The table lists the density of states near the Fermi level and net spin moment per atom of 8 crystals of four elements. All values were calculated with PBEsol in the unnamed plane-wave code.

```
crystal,DOS within 0.2 eV of the Fermi level (states/eV per atom),net moment per atom (μB)
TiNiBi2Te6 (R3),0.6,0.13
SrHfFe2O6 (Imm2),0.5,0.60
Mn3FeNi3Pt (P-4m2),1.1,1.73
LuFeBC (P4mm),0.6,0.36
LaCrAsO (P4/nmm),0.4,0.57
CaMnAsBr (Pmm2),0.2,1.22
Y2MnCoO6 (P-6m2),0.4,0.56
La2FeSnS6 (Fm-3m),0.6,0.17
```

The density of states near the Fermi level and the net spin moment per atom show no clear relation in this table. Crystals that contain iron (4 of them) average 0.7 states/eV per atom in density of states near the Fermi level, against 0.4 states/eV per atom for the remainder.